Electron affinity and ionisation energy for a set of films that contain oxygen

Below are 11 films that contain oxygen. Their electron affinity and ionisation energy were calculated using MS2 as implemented in VASP. The crystal structures had been relaxed beforehand with r2SCAN.

| crystal | crystal structure | film | electron affinity (eV) | ionisation energy (eV) |
|---|---|---|---|---|
| BiPO4(100) | Cmcm | 10.5 Å | 4.067 | 7.473 |
| Al2O3(100) | C2/m | 5.8 Å | 2.361 | 7.125 |
| MgO(10-10) | wurtzite | 11.4 Å | 2.349 | 5.467 |
| TaVO5(010) | P2_1/m | 9.3 Å | 5.121 | 6.506 |
| NaMoO3F(010) | P2_1/m | 3.7 Å | 4.183 | 8.191 |
| MnSeO3(100) | Pnma | 12.0 Å | 3.954 | 5.643 |
| ZrGeO4(001) | I4_1/a | 5.3 Å | 3.488 | 7.531 |
| Y2O3(0001) | P-3m1 | 11.6 Å | 2.025 | 6.423 |
| YAsO4(110) | I4_1/amd | 5.0 Å | 3.713 | 7.744 |
| SiGeO4(010) | Cmmm | 12.3 Å | 5.191 | 7.991 |
| MgSb2O6(100) | P4_2/mnm | 9.5 Å | 6.266 | 8.433 |

On the whole, the ionisation energy is higher where the electron affinity is larger. Compare TaVO5(010) and YAsO4(110): 5.121 eV against 3.713 eV for the electron affinity, but 6.506 eV against 7.744 eV for the ionisation energy, so the ionisation energy of TaVO5(010) is lower despite its larger electron affinity. MgSb2O6(100) has the highest ionisation energy in the table (8.433 eV), and MgO(10-10) the lowest ionisation energy (5.467 eV).